### Lattice parameter b, mean nearest-neighbour distance and band gap computed for crystals of space group P2_1/m

For 12 crystals of space group P2_1/m, the table reports lattice parameter b, mean nearest-neighbour distance and band gap as obtained from calculations with optB88-vdW. These calculations were carried out in CP2K. Unlike the other columns, the mean atomic mass comes from the formula alone.

```
crystal   mean atomic mass (u)  b (Å)  mean nearest-neighbour distance (Å)  band gap (eV)
Re2Te3Se                   139   3.52                                 2.65          0.000
Mo2Te3Se                   109   3.49                                 2.72          0.000
PdPtSiGe                   101   3.67                                 2.48          0.000
HfSeS                       97   3.70                                 2.59          0.796
Ti2Te3Se                    93   3.75                                 2.72          0.000
GeSeS                       61   3.58                                 2.51          0.000
Mo2SeS3                     61   3.24                                 2.45          0.829
Si2PbN4                     46   3.12                                 1.79          0.904
Nb2O5                       38   3.82                                 1.86          2.531
Si2SnN4                     33   3.09                                 1.78          2.214
Sc3AlN4                     27   3.12                                 2.17          0.339
Si2GeN4                     26   2.98                                 1.75          3.508
```

In most cases, a larger band gap goes with a smaller mean nearest-neighbour distance. HfSeS runs against this tendency when compared with PdPtSiGe. Its band gap is larger, with 0.796 eV as opposed to 0.000 eV. Its mean nearest-neighbour distance, however, is larger, with 2.59 Å as opposed to 2.48 Å. A single element is replaced by the next one down its group in the series Si2GeN4 1.75 Å, Si2SnN4 1.78 Å, Si2PbN4 1.79 Å. Each replacement raises the mean nearest-neighbour distance.